# Calculated Fermi velocity and degree of spin polarisation near the Fermi level for crystals that contain copper

The table lists Fermi velocity and degree of spin polarisation near the Fermi level for 7 crystals that contain copper, calculated with LDA in Quantum ESPRESSO. The calculations start from structures that had previously been relaxed with PBE. The mean atomic mass is not a result of the calculations, but follows directly from the chemical formula.

```
crystal  structure  mean atomic mass (u)  mean Fermi velocity (×10⁵ m/s)  degree of spin polarisation (%)
ZnCuO2       P-4m2                  40.2                           1.817                               32
Al2CoCu     P4/mmm                  44.1                           4.456                                2
MnCuS2        R-3m                  45.7                           4.757                               49
Co2NiCu      P-6m2                  60.0                           3.085                               66
CoNiCu2       Pmm2                  61.2                           2.401                               64
MnCuSe2       R-3m                  69.1                           6.112                               71
Ni2CuPt      P-6m2                  94.0                           2.373                               69
```

Crystals with a higher degree of spin polarisation near the Fermi level tend to have a higher mean atomic mass as well, though not in every case. The comparison of ZnCuO2 with Al2CoCu runs against the tendency: the degree of spin polarisation near the Fermi level of ZnCuO2 is higher (32 % against 2 %), whereas its mean atomic mass is lower (40.2 u against 44.1 u). The degree of spin polarisation near the Fermi level ranges from 2 % for Al2CoCu to 71 % for MnCuSe2.